Calculated maximum shift of a host atom and gap between filled and empty levels for a set of tin vacancies

This screening covered 12 tin vacancies. Their maximum shift of a host atom and gap between filled and empty levels were computed with r2SCAN+D3(BJ) in VASP 6.6.1 and are collected in the table.

```
crystal    crystal structure                                      defect  max. shift of a host atom (Å)  gap between filled and empty levels (eV)
BaSnF4                P4/nmm                Sn vacancy, cell of 23 atoms                          2.194                                      4.04
PtSn3S8                 C2/m  Sn vacancy (site 1 of 2), cell of 23 atoms                          1.092                                      1.43
PtSnS4                 P-3m1                Sn vacancy, cell of 23 atoms                          1.014                                      1.23
Sn4SeS7                   Cm  Sn vacancy (site 3 of 4), cell of 23 atoms                          1.136                                      1.16
HfSnS4                  P3m1                Sn vacancy, cell of 23 atoms                          1.284                                      1.03
SnSeS                 P6_3mc                Sn vacancy, cell of 23 atoms                          1.083                                      0.93
HfSnSe4                P-3m1                Sn vacancy, cell of 23 atoms                          0.958                                      0.64
ZrSnSe4                P-3m1                Sn vacancy, cell of 23 atoms                          0.957                                      0.54
Sn4Se7S                   Pm  Sn vacancy (site 1 of 4), cell of 23 atoms                          2.130                                      0.49
SnSe2              CdI2 type                Sn vacancy, cell of 26 atoms                          0.937                                      0.36
HfPtSnSe6               P3m1                Sn vacancy, cell of 35 atoms                          0.268                                      0.00
MgSn3O4                 Pmm2  Sn vacancy (site 1 of 2), cell of 31 atoms                          0.254                                      0.00
```

Mean gap between filled and empty levels: 0.59 eV for the 7 crystals that contain selenium, 1.55 eV for all others. In this set, a larger maximum shift of a host atom generally comes with a larger gap between filled and empty levels, although the relation is not strict. The Sn vacancy in Sn4Se7S goes against the trend when set beside the Sn vacancy in PtSnS4. Its maximum shift of a host atom is larger, 2.130 Å against 1.014 Å, while its gap between filled and empty levels is smaller, 0.49 eV against 1.23 eV.